Band gaps calculated for crystals of space group Cc that contain sulfur

For 9 crystals of space group Cc that contain sulfur we calculated the band gaps with mBJ, using VASP. The results are collected in the table below. The geometries were taken from earlier relaxations performed with r2SCAN. Unlike the other columns, the mean atomic mass is obtained from the formula rather than from the calculations.

```
crystal      mean atomic mass (u)  band gap (eV)
Al2TeSeS                       59            3.2
AlGaTeSeS                      67            2.6
Ga2TeSeS                       76            2.6
AgHgAsS3                       80            1.8
AgHgPS3                        73            1.8
AgHgBiS3                      102            1.7
AgHgSbS3                       88            1.6
MgAg2SnTe3S                    97            0.6
CdAg2SnTe3S                   108            0.4
```

In general, the mean atomic mass tends to be lower where the band gap is larger. This tendency is not without exceptions. Ga2TeSeS has a larger band gap than AgHgPS3 (2.6 eV against 1.8 eV), yet its mean atomic mass is higher (76 u against 73 u).

Not all of the crystals listed need be obtainable in practice. Calculations such as these do not address that question, and some of the structures exist only on paper.